Table of formation energy and volume per atom for crystals that contain carbon

This table gives the formation energy and volume per atom of 12 crystals that contain carbon, as obtained from PBEsol calculations carried out in GPAW 26.7.0.

```json
[
  {"crystal": "ZrNbSiC", "structure": "R3m", "formation energy (eV/atom)": -0.637, "volume per atom (Å³)": 14.7},
  {"crystal": "Ti3TaNb2C6", "structure": "P-6m2", "formation energy (eV/atom)": -0.100, "volume per atom (Å³)": 11.4},
  {"crystal": "CaPbC2O6", "structure": "R-3", "formation energy (eV/atom)": -1.882, "volume per atom (Å³)": 13.3},
  {"crystal": "Fe3RuC4", "structure": "R3", "formation energy (eV/atom)": 0.522, "volume per atom (Å³)": 8.8},
  {"crystal": "Hf2NbC2N", "structure": "P3m1", "formation energy (eV/atom)": -1.155, "volume per atom (Å³)": 11.6},
  {"crystal": "Na6SeC", "structure": "P-6m2", "formation energy (eV/atom)": 0.151, "volume per atom (Å³)": 22.4},
  {"crystal": "HfTiC2", "structure": "P3m1", "formation energy (eV/atom)": -0.583, "volume per atom (Å³)": 13.3},
  {"crystal": "Ge5Sn2C", "structure": "P3m1", "formation energy (eV/atom)": 0.470, "volume per atom (Å³)": 22.8},
  {"crystal": "Hf2Nb4C3", "structure": "C2/m", "formation energy (eV/atom)": -0.607, "volume per atom (Å³)": 14.4},
  {"crystal": "WSiC2", "structure": "P-4m2", "formation energy (eV/atom)": 0.463, "volume per atom (Å³)": 11.7},
  {"crystal": "GeCO4", "structure": "I-4", "formation energy (eV/atom)": -1.358, "volume per atom (Å³)": 11.0},
  {"crystal": "Al8Ge3C3", "structure": "C2/m", "formation energy (eV/atom)": 0.176, "volume per atom (Å³)": 15.9}
]
```

The volume per atom ranges from 8.8 Å³ for Fe3RuC4 to 22.8 Å³ for Ge5Sn2C. Knowing the volume per atom of a crystal in this set tells one little about its formation energy. The volume per atom hardly distinguishes Ti3TaNb2C6 (11.4 Å³) from Hf2NbC2N (11.6 Å³), but the formation energy does: -0.100 eV/atom against -1.155 eV/atom.